## Table of densities of states near the Fermi level for crystals of space group R3m

The following table covers 11 crystals of space group R3m. The densities of states near the Fermi level given there were calculated in FLEUR with PBEsol. For the structures themselves, I relied on an earlier relaxation with PBE. The mean atomic mass in the table is not a result of the calculations. It follows directly from the formula.

```
crystal     mean atomic mass (u)  DOS within 0.2 eV of the Fermi level (states/eV per atom)
TiNbCN                        42                                                      0.352
B2AsN                         28                                                      0.045
TaNb2WC4                      75                                                      0.354
ZrTaNb2N4                     64                                                      0.423
NbSiC2                        36                                                      0.469
Ni3Cu3Sn2                     76                                                      0.480
AlInSbN                       69                                                      0.248
TaCoSi2Ge2                    74                                                      0.370
ZrNbCN                        53                                                      0.337
HfNbCN                        74                                                      0.336
SrHfNi2Sb2                   105                                                      0.260
```

The mean atomic mass does not follow the density of states near the Fermi level in any clear way here. Although the density of states near the Fermi level of TiNbCN and that of TaNb2WC4 are almost equal, at 0.352 states/eV per atom and 0.354 states/eV per atom, their mean atomic mass differs clearly: 42 u against 75 u. Down the group, the density of states near the Fermi level becomes smaller at each step, as the series TiNbCN 0.352 states/eV per atom, ZrNbCN 0.337 states/eV per atom, HfNbCN 0.336 states/eV per atom shows. The calculations do not establish that all of these crystals can be made. Some of them have so far been described only on paper.